**Results for crystals with the hcp structure: density and lattice parameter a**

For 12 crystals with the hcp structure, the density and lattice parameter a were calculated with WC using GPAW. The results are given in the table below.

```
crystal  density (g/cm³)  a (Å)
Ta                  16.5  2.876
Hf                  13.6  3.167
Ru                  12.5  2.698
Ag                  10.7  2.870
Ni                   9.3  2.456
Cu                   9.2  2.535
Zn                   7.7  2.643
Sn                   7.5  3.308
Zr                   6.8  3.183
V                    6.3  2.587
Ti                   4.8  2.901
Li                   0.6  3.080
```

Among these crystals, the lattice parameter a reached its maximum of 3.308 Å for Sn and its minimum of 2.456 Å for Ni. A comparison of the lattice parameter a with the density revealed no systematic connection for these crystals. With 3.167 Å and 3.183 Å, Hf and Zr hardly differed in lattice parameter a. Their density, however, was 13.6 g/cm³ and 6.8 g/cm³.